We report the formation energy, density, band gap and mean nearest-neighbour distance of 8 crystals that contain selenium, calculated at the r2SCAN level with VASP.

| crystal | formation energy (eV/atom) | density (g/cm³) | band gap (eV) | mean nearest-neighbour distance (Å) |
|---|---|---|---|---|
| InCuSeS (P-4) | -0.600 | 5.263 | 0.234 | 2.3910 |
| Hg5TeSe4 (I-4m2) | -0.224 | 7.793 | 0.000 | 2.7034 |
| GaInSe3 (P6_3/mmc) | -0.506 | 5.615 | 0.000 | 2.5979 |
| In2Se3 (R-3c) | -0.644 | 5.987 | 0.000 | 2.7016 |
| Hf2TiNbSe8 (Cmm2) | -1.171 | 6.363 | 0.000 | 2.5377 |
| Sn4PbSe5 (I4/mmm) | -0.461 | 6.458 | 0.000 | 2.9846 |
| ZnCd4HgTe3Se3 (Cm) | -0.560 | 5.962 | 0.524 | 2.6648 |
| Mg2Zn2Cd4Te5Se3 (Pm) | -0.752 | 5.109 | 1.201 | 2.6337 |

On the whole, the data show an inverse tendency, with a smaller band gap mostly found alongside a higher density. Comparing ZnCd4HgTe3Se3 with InCuSeS illustrates a departure from the trend. With a density of 5.962 g/cm³ against 5.263 g/cm³, ZnCd4HgTe3Se3 might be expected to follow the pattern, yet its band gap of 0.524 eV is larger than the 0.234 eV found for InCuSeS. The mean density is 5.622 g/cm³ for the 3 crystals that contain indium and 6.337 g/cm³ for all others.